Crystals that contain silver: computed shear modulus, volume per atom and elastic constant C44

The table below gives the shear modulus, volume per atom and elastic constant C44 of 6 crystals that contain silver, all calculated with PBE in VASP 6.6.1.

| crystal | structure | shear modulus (GPa) | volume per atom (Å³) | C44 (GPa) |
|---|---|---|---|---|
| Na3Ag2Cl5 | R-3m | 9 | 22.634 | 7.11 |
| KAgGeF6 | F-43m | 10 | 17.462 | 6.71 |
| AgSe3 | Im-3m | 29 | 21.640 | 19.42 |
| TiCu2Ag | Heusler | 38 | 14.458 | 79.02 |
| Al2CuAg | R3m | 39 | 15.592 | 42.72 |
| AlNiAgRu | F-43m | 40 | 14.107 | 76.69 |

Of the crystals in the table, Na3Ag2Cl5 has the largest volume per atom, 22.634 Å³, and AlNiAgRu the smallest volume per atom, 14.107 Å³. There is a tendency for the volume per atom to be smaller in crystals whose shear modulus is higher. Not every pair follows the tendency. AgSe3 has a higher shear modulus than KAgGeF6 (29 GPa against 10 GPa), yet its volume per atom of 21.640 Å³ is larger than the 17.462 Å³ of KAgGeF6.